We calculated the bulk modulus, static permittivity and refractive index of 6 crystals that contain germanium with r2SCAN, running the calculations in the unnamed code. The table gathers the results.

```
crystal    structure  bulk modulus (GPa)  static relative permittivity  long-wavelength refractive index
Ge3N4          Fd-3m                 247                         14.78                               2.5
HfGeO4        I4_1/a                 238                         16.18                               2.1
GeO2            Pbcn                 263                         13.01                               2.0
Th2SiGeO8      I-4m2                 172                         13.32                               1.9
Sc2SiGeO7         Cm                 158                         10.71                               1.9
GeO2          P3_121                  41                          5.92                               1.7
```

Start by finding the ends of the range. GeO2 (Pbcn) has the highest bulk modulus in the table, 263 GPa, and GeO2 (P3_121) has the lowest bulk modulus, 41 GPa. Sort the rows by bulk modulus and the refractive index mostly climbs along with it, so a higher bulk modulus usually means a higher refractive index. Not every pair follows this rule. GeO2 (Pbcn) has a higher bulk modulus than Ge3N4 (263 GPa against 247 GPa), yet its refractive index is lower: 2.0 against 2.5.